**Calculated net spin moments per atom of crystals of space group Imma**

Calculated values of the net spin moments per atom are reported for 8 crystals of space group Imma. SIESTA 5.4.2 was used throughout, with LDA as the method. The crystal structures had been relaxed beforehand with PBE. The values of the mean atomic mass follow from the formula of each crystal and are not computed quantities.

| crystal | mean atomic mass (u) | net moment per atom (μB) |
|---|---|---|
| TiBrCl | 54.41 | 0.7 |
| CuAgO4 | 39.24 | 0.0 |
| ScFeRh | 67.90 | 0.7 |
| HfFeNi | 97.68 | 0.5 |
| ScCoRh | 68.93 | 0.1 |
| FeNiO2 | 36.63 | 1.4 |
| SrRuO3 | 47.34 | 0.3 |
| RuPbO3 | 71.25 | 0.2 |

The net spin moment per atom does not vary in any systematic way with the mean atomic mass for these crystals. A mean net spin moment per atom of 0.9 μB is obtained for the 3 crystals that contain iron, and one of 0.3 μB for the remaining crystals.